**Point defects in crystals that contain tellurium: maximum shift of a host atom, maximum gap near the Fermi level and outward shift of the neighbours**

The table lists 15 point defects in crystals that contain tellurium with their maximum shift of a host atom, maximum gap near the Fermi level and outward shift of the neighbours. Every value comes from my rev-vdW-DF2 calculations in VASP.

```
crystal	crystal structure	defect	max. shift of a host atom (Å)	max. gap near the Fermi level (eV)	mean outward shift of neighbours (Å)
WMoTe4	P-6m2	W-on-Mo antisite, cell of 24 atoms	0.0	0.754	0.00
WTeSe	P-6m2	Te-on-Se antisite, −0.5% biaxial strain in the (0001) plane, cell of 24 atoms	0.1	0.737	0.05
WMoTe2Se2	P-6m2	Mo-on-W antisite, −0.75% biaxial strain in the (0001) plane, cell of 24 atoms	0.0	0.546	-0.01
WMoTeSe3	P3m1	Se-on-Te antisite (next to 3 W), cell of 36 atoms	0.0	0.459	-0.05
SnBiSbTe4	R3m	Bi vacancy, cell of 27 atoms	0.2	0.443	-0.03
W2Te2SeS	P3m1	S-on-Se antisite, cell of 24 atoms	0.0	0.421	-0.03
Ge2TeSe	R3m	Ge-on-Se antisite, cell of 28 atoms	0.1	0.308	-0.08
GeBi3SbTe7	P3m1	Te-on-Bi antisite (site 1 of 3), cell of 36 atoms	0.1	0.281	-0.04
MoTe2	P6_3/mmc	Mo-on-Te antisite, −2% biaxial strain in the (0001) plane, cell of 24 atoms	0.1	0.280	-0.15
WMoTe3S	P3m1	W-on-Te antisite (site 2 of 3), cell of 24 atoms	0.2	0.278	-0.18
WTe2	P6_3/mmc	Te vacancy, +2.4% biaxial strain in the (0001) plane, cell of 23 atoms	0.2	0.267	-0.16
GeBiSb3Te7	P3m1	Te vacancy (site 6 of 7), cell of 35 atoms	0.4	0.231	-0.16
GeBi2Sb2Te7	P3m1	Sb-on-Bi antisite (site 2 of 2), cell of 36 atoms	0.1	0.229	-0.05
MnBi2Te4	R-3m	Te vacancy (3-fold site), +3% biaxial strain in the (0001) plane, cell of 27 atoms	0.4	0.208	-0.20
MoTeSe	P-6m2	Te vacancy, cell of 23 atoms	0.1	0.201	-0.10
```

- Where the maximum gap near the Fermi level is larger, the outward shift of the neighbours is mostly larger as well.
- An exception I noticed is the W-on-Te antisite in WMoTe3S: its maximum gap near the Fermi level of 0.278 eV is above the 0.201 eV of the Te vacancy in MoTeSe, but its outward shift of the neighbours, -0.18 Å, is smaller than the -0.10 Å I get for the Te vacancy in MoTeSe.
- I get the largest maximum gap near the Fermi level for the W-on-Mo antisite in WMoTe4 (0.754 eV) and the smallest maximum gap near the Fermi level for the Te vacancy in MoTeSe (0.201 eV).
- I averaged the maximum gap near the Fermi level separately: 0.495 eV for the 7 crystals that contain tungsten, and 0.273 eV for the rest.
- With a maximum gap near the Fermi level of 0.231 eV, the Te vacancy in GeBiSb3Te7 is close to the Sb-on-Bi antisite in GeBi2Sb2Te7 at 0.229 eV. Their outward shifts of the neighbours, though, are -0.16 Å and -0.05 Å.